Listed below are the mean nearest-neighbour distance, minimum optical phonon frequency and maximum zone-centre phonon frequency without LO shift of 11 crystals of space group Cm, each of them calculated at the GFN1-xTB level with tblite.

```
crystal     mean nearest-neighbour distance (Å)  min. optical phonon at Γ (cm⁻¹)  max. phonon at Γ, no LO shift (cm⁻¹)
Si7Ge3Sn2                                2.4404                              −28                                 453.7
AlGa4As5                                 2.4686                               56                                 325.0
Ga8SbP7                                  2.4465                               32                                 338.3
Al8SbP7                                  2.3937                               29                                 434.5
Si5Ge6Sn                                 2.4629                               42                                 341.8
Al2Ga5InP8                               2.4164                               47                                 403.5
Ga5SbAs2P4                               2.4348                               40                                 355.8
In4SbAsP2                                2.6101                              −31                                 327.8
In4BP5                                   2.3568                             −168                                 638.5
In3BAs2P2                                2.3120                             −194                                 635.0
GaB5PN5                                  1.5311                              −32                                1327.4
```

On the whole, crystals with a higher minimum optical phonon frequency tend to have a lower maximum zone-centre phonon frequency without LO shift, although the tendency is not without exceptions. Al2Ga5InP8 runs against this tendency: its minimum optical phonon frequency of 47 cm⁻¹ is higher than that of In4SbAsP2 (−31 cm⁻¹), yet its maximum zone-centre phonon frequency without LO shift, 403.5 cm⁻¹, is higher than the 327.8 cm⁻¹ found for In4SbAsP2. Within this set, AlGa4As5 has the highest minimum optical phonon frequency, at 56 cm⁻¹, whereas In3BAs2P2 has the lowest minimum optical phonon frequency, at −194 cm⁻¹. It should be borne in mind that the negative phonon frequencies in the table are imaginary frequencies, and that each of them indicates that the structure, as given, is not a stable one.